### Volume per atom and maximum zone-centre phonon frequency without LO shift of crystals that contain selenium

I calculated the volume per atom and maximum zone-centre phonon frequency without LO shift of 12 crystals that contain selenium with r2SCAN in the unnamed code, and the table below lists the results.

| crystal | structure | volume per atom (Å³) | max. phonon at Γ, no LO shift (cm⁻¹) |
|---|---|---|---|
| CdSe | wurtzite | 28.866 | 184 |
| TlAgSe | Pnma | 24.771 | 155 |
| CdSe | zinc blende | 28.843 | 163 |
| LiNbSe3 | R3c | 22.485 | 310 |
| HgSe | zinc blende | 29.554 | 115 |
| SiSe2 | P3_221 | 25.728 | 437 |
| ZnBeTeSe | Pmm2 | 22.642 | 483 |
| MgZnSe2 | R3m | 24.459 | 329 |
| AlAgSe2 | P6_3/mmc | 23.177 | 392 |
| La2Se3 | P-3m1 | 30.433 | 174 |
| InCuSe2 | I-42d | 24.565 | 211 |
| Cu2Se | Pn-3m | 23.117 | 334 |

On the whole the maximum zone-centre phonon frequency without LO shift falls as the volume per atom rises, with some exceptions. One exception is SiSe2: its volume per atom is larger than that of LiNbSe3 (25.728 Å³ against 22.485 Å³), yet its maximum zone-centre phonon frequency without LO shift is higher (437 cm⁻¹ against 310 cm⁻¹). The same kind of break shows up for CdSe (wurtzite) and TlAgSe. With 28.866 Å³, CdSe (wurtzite) has a larger volume per atom than TlAgSe with 24.771 Å³, but CdSe (wurtzite) ends up with the higher maximum zone-centre phonon frequency without LO shift, 184 cm⁻¹ versus 155 cm⁻¹. The volume per atom hardly separates LiNbSe3 from ZnBeTeSe (22.485 Å³ against 22.642 Å³), while the maximum zone-centre phonon frequency without LO shift does: 310 cm⁻¹ against 483 cm⁻¹.